# A table of volume per atom and density for crystals of space group P-3m1

The table below lists the volume per atom and density of 10 crystals of space group P-3m1, all calculated with PBE in VASP 6.6.1.

| crystal | volume per atom (Å³) | density (g/cm³) |
|---|---|---|
| Ru2Mo | 14.5 | 11.36 |
| Ti3W2 | 18.7 | 9.07 |
| Hf2SnS2 | 21.9 | 8.20 |
| Hg2S3 | 21.9 | 7.54 |
| Ge2Bi2O | 30.6 | 6.29 |
| LiPr3N2 | 23.8 | 5.31 |
| B2SbP3 | 14.4 | 4.54 |
| CaAl2Sb2 | 26.4 | 4.25 |
| Si4Sn | 20.0 | 3.84 |
| Si3F2 | 17.8 | 2.29 |

Comparing volume per atom and density in this table, no clear relation between the two appears. Density is the mean atomic mass divided by the volume per atom. With the mass in u and the volume in Å³, multiplying by 1.6605 gives the density in g/cm³. The highest density belongs to Ru2Mo, at 11.36 g/cm³. At the other end sits Si3F2, whose density of 2.29 g/cm³ is the lowest in the table.